### Calculated Fermi velocity, density of states near the Fermi level and Drude plasma energy of crystals that contain copper

Each row is one of 9 crystals that contain copper, and the columns give its Fermi velocity, density of states near the Fermi level and Drude plasma energy as calculated with r2SCAN using the unnamed code. The structures themselves were relaxed with PBEsol, not with the method used for the values.

| crystal | structure | mean Fermi velocity (×10⁵ m/s) | DOS within 0.2 eV of the Fermi level (states/eV per atom) | Drude plasma energy (eV) |
|---|---|---|---|---|
| Ti2AlCu | I4/mmm | 3.327 | 1.1 | 5.12 |
| TiCu2Mo | P4mm | 2.194 | 1.0 | 3.43 |
| AlCuRu | I4mm | 3.082 | 0.9 | 4.88 |
| CuAg2Ru | P3m1 | 4.300 | 0.7 | 6.14 |
| CuS | NiAs type | 4.689 | 0.7 | 5.74 |
| AlNiCu | I4mm | 6.781 | 0.4 | 6.96 |
| AlNiCu2 | F-43m | 8.411 | 0.4 | 8.01 |
| Al2CuIr | P4/mmm | 7.290 | 0.3 | 6.39 |
| ZrAlCu2 | Heusler | 7.768 | 0.3 | 5.52 |

There is a clear tendency in the table. Crystals whose Fermi velocity is higher usually have a Drude plasma energy that is higher. One pair that goes against it is ZrAlCu2 (Fermi velocity 7.768 ×10⁵ m/s, Drude plasma energy 5.52 eV) and CuAg2Ru (Fermi velocity 4.300 ×10⁵ m/s, Drude plasma energy 6.14 eV). ZrAlCu2 has the higher Fermi velocity, yet its Drude plasma energy is lower. The highest Drude plasma energy in the table belongs to AlNiCu2 (8.01 eV), the lowest to TiCu2Mo (3.43 eV).